**Crystals that contain barium: band gaps**

This table holds calculated band gaps for 11 crystals that contain barium. The method is PBEsol, and the program is VASP 6.6.1. The geometries come from an earlier relaxation with PBE, not from the method used for the values. The mean atomic mass is read off the formula. It is not an output of the calculations.

| crystal | structure | mean atomic mass (u) | band gap (eV) |
|---|---|---|---|
| BaHfCCl | R3m | 90.82 | 0.000 |
| Ba3ZnP2S | P4/mmm | 81.63 | 0.225 |
| Ba3ZnP2O | P4/mmm | 79.33 | 0.410 |
| BaHf2SnO6 | Amm2 | 70.90 | 3.406 |
| Ba3Zr2S7 | I4/mmm | 68.24 | 0.439 |
| BaSrHf2O6 | Fm-3m | 67.79 | 3.512 |
| BaSnSO2 | P4/mmm | 64.02 | 0.000 |
| Ba2TiSnO6 | P4/mmm | 53.72 | 1.735 |
| Ba3Ti2SnO9 | P4/mmm | 51.36 | 1.691 |
| BaSrZr2O6 | Imm2 | 50.34 | 3.401 |
| BaAl4 | I4/mmm | 49.05 | 0.000 |

Knowing the mean atomic mass of a crystal in this table tells us little about its band gap. Mean band gap: 2.022 eV for the 7 crystals that contain oxygen, 0.166 eV for all others. Calculations of this kind do not show whether all of these crystals can be made, and some of them exist only on paper.